# A table of films with (10-11) faces: surface energy and mean nearest-neighbour distance

For each of 12 films with (10-11) faces, the table gives the surface energy and mean nearest-neighbour distance, computed with PBEsol using the unnamed code.

| crystal | crystal structure | film | surface energy (J/m²) | mean nearest-neighbour distance (Å) |
|---|---|---|---|---|
| GeBi2Te2Se2(10-11) | R-3m | 3.6 Å | 0.386 | 2.764 |
| Ti(10-11) | P6/mmm | 15.9 Å | 2.211 | 2.642 |
| HfB2(10-11) | P6/mmm | 19.2 Å | 3.283 | 2.015 |
| Ag6Au7(10-11) | R-3m | 4.6 Å | 0.986 | 2.728 |
| Te(10-11) | P3_121 | 19.2 Å | 0.305 | 2.893 |
| ZrCo6Si6(10-11) | P6/mmm | 3.7 Å | 2.393 | 2.281 |
| In4Te3(10-11) | R-3m | 3.7 Å | 0.442 | 2.922 |
| MgB2(10-11) | P6/mmm | 8.5 Å | 2.019 | 1.923 |
| SiC4(10-11) | R-3m | 9.5 Å | 2.369 | 1.575 |
| HfFe6Ge6(10-11) | P6/mmm | 11.3 Å | 1.724 | 2.445 |
| GeO2(10-11) | P3_121 | 10.3 Å | 1.297 | 1.719 |
| AgAu4(10-11) | R-3m | 7.4 Å | 1.193 | 2.797 |

As a loose trend, the mean nearest-neighbour distance is smaller in those crystals whose surface energy is higher. The comparison of Ti(10-11) with GeO2(10-11) goes against the trend. With 2.211 J/m² to 1.297 J/m², Ti(10-11) has the higher surface energy, but with 2.642 Å to 1.719 Å, its mean nearest-neighbour distance is the larger of the two. The same thing happens with HfB2(10-11) and SiC4(10-11), whose surface energies are 3.283 J/m² and 2.369 J/m² respectively. Despite the higher surface energy, HfB2(10-11) ends up with a mean nearest-neighbour distance of 2.015 Å, which is larger than the 1.575 Å of SiC4(10-11). Those 3 crystals that contain tellurium come out at 0.378 J/m² for the mean surface energy, and the remaining crystals at 1.942 J/m². Of all the crystals here, HfB2(10-11) has the highest surface energy, at 3.283 J/m², and Te(10-11) the lowest surface energy, at 0.305 J/m². With a surface energy of 2.393 J/m², ZrCo6Si6(10-11) nearly matches SiC4(10-11) at 2.369 J/m², yet the two part company on mean nearest-neighbour distance, with 2.281 Å and 1.575 Å.